For 9 crystals that contain silver, the table gives density of states near the Fermi level and formation energy as calculated with PBE in GPAW 26.7.0. The mean atomic mass is not a calculated result but follows from the formula.

| crystal | DOS within 0.2 eV of the Fermi level (states/eV per atom) | formation energy (eV/atom) | mean atomic mass (u) |
|---|---|---|---|
| Ag3AuCl4 (I4/mmm) | 0.078 | -0.29 | 83 |
| Al3Co2Ag (Cm) | 0.548 | -0.21 | 51 |
| LiAg2 (P-3m1) | 0.289 | -0.13 | 74 |
| AgPdSi2 (Cmcm) | 0.381 | -0.05 | 68 |
| Ni2AgSn (Heusler) | 0.581 | -0.04 | 86 |
| AgTe (rock salt) | 0.545 | -0.01 | 118 |
| Cd3CoNi3Ag (P4mm) | 1.062 | 0.20 | 85 |
| Co4Cu3Ag (I4/mmm) | 0.963 | 0.27 | 67 |
| Co3Ag (Cu3Au type) | 1.123 | 0.35 | 71 |

- Of all entries, Co3Ag has the highest formation energy (0.35 eV/atom) and Ag3AuCl4 the lowest (-0.29 eV/atom).
- The density of states near the Fermi level mostly rises with the formation energy: a higher formation energy tends to mean a higher density of states near the Fermi level.
- Against this tendency, AgPdSi2 has a higher formation energy than Al3Co2Ag (-0.05 eV/atom against -0.21 eV/atom) and yet a lower density of states near the Fermi level (0.381 states/eV per atom against 0.548 states/eV per atom).
- The mean formation energy is 0.15 eV/atom among the 4 crystals that contain cobalt and -0.10 eV/atom among the rest.